A table of effective electron mass and effective hole mass for crystals of three elements

For 12 crystals of three elements, the effective electron mass and effective hole mass were calculated with vdW-DF2 in SIESTA 5.4.2, and the results are collected below. The calculations use crystal structures that had already been relaxed with another method, r2SCAN. Only the mean atomic mass is not a calculated result. It is obtained from the formula.

| crystal | electron mass (mₑ) | hole mass (mₑ) | mean atomic mass (u) |
|---|---|---|---|
| Al4InSb5 (R3m) | 0.06 | 0.153 | 83 |
| Sc2Hg3Sb4 (P-43m) | 0.45 | 0.139 | 131 |
| InAlN2 (Cm) | 0.19 | 0.459 | 42 |
| HfGeO4 (Cmmm) | 0.34 | 1.714 | 53 |
| TiSi3O8 (Immm) | 1.65 | 1.499 | 22 |
| Si9GeSn2 (Fmm2) | 0.19 | 0.266 | 47 |
| Ti3SiO8 (Immm) | 1.32 | 1.899 | 25 |
| TiRuO3 (R3c) | 1.38 | 1.042 | 39 |
| LiGaSe2 (I-42d) | 0.24 | 0.455 | 59 |
| RbPbCl3 (cubic perovskite) | 0.28 | 0.210 | 80 |
| TiSiO4 (I4_1md) | 2.05 | 1.615 | 23 |
| Al2SbAs (R3m) | 0.11 | 0.209 | 63 |

At 1.899 mₑ, the effective hole mass of Ti3SiO8 is the largest in the table. At the other end stands Sc2Hg3Sb4, whose effective hole mass of 0.139 mₑ is the smallest. Crystals with a higher mean atomic mass tend to have a smaller effective hole mass.

One exception is HfGeO4, which has a higher mean atomic mass than TiRuO3 (53 u against 39 u) but a larger effective hole mass (1.714 mₑ against 1.042 mₑ). Ti3SiO8 and TiSi3O8 also go against the tendency. With 25 u for Ti3SiO8 and 22 u for TiSi3O8, Ti3SiO8 has the higher mean atomic mass, and yet its effective hole mass of 1.899 mₑ is larger than that of TiSi3O8 at 1.499 mₑ. Averaged over the 5 crystals that contain oxygen, the effective hole mass comes to 1.554 mₑ. For the remaining crystals the mean is 0.270 mₑ.